# Results for aluminium-doped crystals: distance to the site's neighbours and change in volume per atom

Below are distance to the site's neighbours and change in volume per atom for 14 aluminium-doped crystals. All numbers come from our own rev-vdW-DF2 calculations in CP2K 2026.2.

```
crystal     crystal structure                      defect  mean distance to neighbours (Å)  change in volume (%)
SnSb2Te4                 R-3m  Al-doped, cell of 28 atoms                           2.9908                  −2.0
Pt3Pb              Cu3Au type  Al-doped, cell of 32 atoms                           2.7972                  −1.8
ZnCu2GeTe4                I-4  Al-doped, cell of 40 atoms                           2.6719                   0.5
Pb2Bi2Te5               P-3m1  Al-doped, cell of 36 atoms                           2.6582                  −0.6
Ge5Sn3                     R3  Al-doped, cell of 32 atoms                           2.5943                   0.4
HfTiSe4                 P-3m1  Al-doped, cell of 24 atoms                           2.5936                  −1.6
TiSnSe2S2                P2/m  Al-doped, cell of 24 atoms                           2.4976                  −3.1
Si3Ge5Sn2                  C2  Al-doped, cell of 30 atoms                           2.4940                   0.9
Si2Ge3Sn               Pmn2_1  Al-doped, cell of 24 atoms                           2.4861                   0.7
CdGeAs2                 I-42d  Al-doped, cell of 40 atoms                           2.4750                  −0.2
SiGe4                    R-3m  Al-doped, cell of 30 atoms                           2.4676                   0.1
HgSe              zinc blende  Al-doped, cell of 32 atoms                           2.4565                  −0.8
Cd5HgSe5S                  R3  Al-doped, cell of 24 atoms                           2.4256                  −0.7
TiS2                CdI2 type  Al-doped, cell of 27 atoms                           2.4107                  −0.2
```

Comparing the distance to the site's neighbours with the change in volume per atom across the table reveals no clear pattern. Al-doped TiSnSe2S2 and Al-doped Si2Ge3Sn have nearly the same distance to the site's neighbours (2.4976 Å and 2.4861 Å), but their change in volume per atom differs clearly: −3.1 % against 0.7 %. The 3 crystals that contain tellurium have a mean distance to the site's neighbours of 2.7736 Å. The others average 2.5180 Å.